### Computed maximum shift of a host atom and defect formation energy of selected point defects in crystals that contain tin

I calculated the maximum shift of a host atom and defect formation energy for 14 point defects in crystals that contain tin with SevenNet-l3i5, using SevenNet 0.13.0, and list the results below.

```
crystal     crystal structure                                                     defect  max. shift of a host atom (Å)  defect formation energy (eV)
Si4Ge5Sn                   Cm                 Ge vacancy (site 3 of 5), cell of 29 atoms                          1.905                         1.487
Zr2Sn2SeS7                 Cm        Zr vacancy (next to 5 S and 1 Se), cell of 23 atoms                          0.959                         5.879
SiGeSn2O8                Immm  O vacancy (next to 1 Ge, 1 Si and 1 Sn), cell of 23 atoms                          0.764                         3.496
Si3SnO8                  Cmmm        O vacancy (next to 2 Si and 1 Sn), cell of 23 atoms                          0.573                         4.364
SiGeSn2                   R3m                               Ge vacancy, cell of 27 atoms                          0.405                         1.238
Ti2SnPb3O9               Cmm2                 O vacancy (next to 2 Ti), cell of 29 atoms                          0.303                         4.703
CuAuSnBi                 P3m1                               Au vacancy, cell of 35 atoms                          0.300                         0.671
MgRuSn4                I4/mcm                          Mg interstitial, cell of 25 atoms                          0.295                         1.291
SiGe4Sn                  P3m1                        Sn-on-Si antisite, cell of 54 atoms                          0.193                        -0.143
GeSn3O8                  Immm          Ge-on-Sn antisite (site 2 of 2), cell of 24 atoms                          0.124                         0.549
Si7Ge2Sn                  R3m                           F interstitial, cell of 31 atoms                          0.114                        -2.064
LiRuSn4                I4/mcm                        Li-on-Ru antisite, cell of 24 atoms                          0.085                         0.616
Si2GeSn                 P-4m2                        Ge-on-Si antisite, cell of 32 atoms                          0.080                        -0.398
Cu6GeSn                  Pmm2                 Cu vacancy (site 4 of 4), cell of 31 atoms                          0.072                         0.280
```

The maximum shift of a host atom ranges from 0.072 Å for the Cu vacancy in Cu6GeSn to 1.905 Å for the Ge vacancy in Si4Ge5Sn. As a rule, a higher defect formation energy goes with a larger maximum shift of a host atom in this table, with some exceptions.

The tendency does not hold for the O vacancy in Ti2SnPb3O9 and the Ge vacancy in Si4Ge5Sn. Although the O vacancy in Ti2SnPb3O9 has the higher defect formation energy, 4.703 eV compared with 1.487 eV, its maximum shift of a host atom of 0.303 Å is smaller than the 1.905 Å of the Ge vacancy in Si4Ge5Sn. There is a further exception in my results. For the Li-on-Ru antisite in LiRuSn4 I obtain a defect formation energy of 0.616 eV and a maximum shift of a host atom of 0.085 Å, whereas for the Sn-on-Si antisite in SiGe4Sn the values are -0.143 eV and 0.193 Å. So the Li-on-Ru antisite in LiRuSn4 has the higher defect formation energy, yet its maximum shift of a host atom is smaller than that of the Sn-on-Si antisite in SiGe4Sn.

I treat the defects as neutral and give their energies for atoms exchanged with the pure elements.